# Change in volume per atom, gap between filled and empty levels and distance to the site's neighbours computed for point defects in crystals that contain tantalum

The following data cover 9 point defects in crystals that contain tantalum. For each crystal they give the change in volume per atom, gap between filled and empty levels and distance to the site's neighbours, calculated with HSE06 in the unnamed code.

| crystal | crystal structure | defect | change in volume (%) | gap between filled and empty levels (eV) | mean distance to neighbours (Å) |
|---|---|---|---|---|---|
| Li7TaO6 | R3 | Se-doped, cell of 56 atoms | 4.4 | 4.73 | 2.38 |
| TaBiO4 | P-1 | Sb-doped, cell of 24 atoms | 0.3 | 4.12 | 2.46 |
| TaGaO4 | P2/c | 6.25% S | 4.7 | 3.52 | 2.31 |
| LaTaO4 | Cmc2_1 | 12.5% Se | 12.8 | 2.93 | 2.73 |
| Ta2O5 | Cmmm | 12.5% Bi | 1.6 | 2.82 | 2.05 |
| LiTaO3 | R3c | Ag-doped, cell of 70 atoms | −0.4 | 2.48 | 1.99 |
| Ta3N5 | Cmcm | V-doped, cell of 48 atoms | −0.7 | 2.15 | 2.06 |
| Ba2LaTaO6 | R-3 | N-doped, cell of 30 atoms | 0.6 | 2.00 | 2.08 |
| ScTaO4 | P2/c | 25% Ir | −0.7 | 1.40 | 1.96 |

Se-doped Li7TaO6 shows the largest gap between filled and empty levels in the table, with 4.73 eV. ScTaO4 with 25% Ir lies at the other end, with 1.40 eV. Where the gap between filled and empty levels is larger, the distance to the site's neighbours is usually larger as well. The trend does not hold for Se-doped Li7TaO6 relative to LaTaO4 with 12.5% Se. The gap between filled and empty levels is larger for Se-doped Li7TaO6 (4.73 eV) than for LaTaO4 with 12.5% Se (2.93 eV). The distance to the site's neighbours of Se-doped Li7TaO6 (2.38 Å) is nonetheless smaller than that of LaTaO4 with 12.5% Se (2.73 Å). The tendency also fails for Ta2O5 with 12.5% Bi and N-doped Ba2LaTaO6. Of the two, Ta2O5 with 12.5% Bi has the larger gap between filled and empty levels, at 2.82 eV, while N-doped Ba2LaTaO6 has 2.00 eV. The distance to the site's neighbours of Ta2O5 with 12.5% Bi, at 2.05 Å, is smaller than that of N-doped Ba2LaTaO6, at 2.08 Å.